Change in volume per atom and distance to the site's neighbours of point defects in crystals that contain selenium

The table lists the change in volume per atom and distance to the site's neighbours of 9 point defects in crystals that contain selenium, calculated with PBE+D3(BJ) in VASP.

```
crystal     crystal structure                                                                 defect  change in volume (%)  mean distance to neighbours (Å)
PtSeS                    P3m1                                             Cl-doped, cell of 27 atoms                   1.8                           2.5867
Al2SeS                  P-6m2  Sb-doped, −2.25% biaxial strain in the (0001) plane, cell of 32 atoms                   1.7                           2.6712
NbSeS                     R3m                                                                8.33% P                   1.3                           2.4468
WSeS                   P6_3mc                                             Sb-doped, cell of 24 atoms                   1.0                           2.7783
Nb2TeSe3                 P3m1                       8.33% Sb, +1% biaxial strain in the (0001) plane                  -0.6                           2.8158
Mo4Te3SeS4               P3m1                                                                8.33% V                  -0.6                           2.3783
HfSe2               CdI2 type    P-doped, −0.5% biaxial strain in the (0001) plane, cell of 27 atoms                  -1.3                           2.5255
Sb4Te5Se                 P2/m                                              P-doped, cell of 40 atoms                  -1.4                           2.8790
TaWTe2Se2                P3m1                                             As-doped, cell of 24 atoms                  -1.5                           2.6098
```

Cl-doped PtSeS has the largest change in volume per atom in the table, 1.8 %, and As-doped TaWTe2Se2 the smallest, -1.5 %. No clear connection between change in volume per atom and distance to the site's neighbours appears among the crystals listed. Splitting the table, the 5 crystals that contain sulfur give a mean change in volume per atom of 1.0 % and the remaining ones -1.2 %.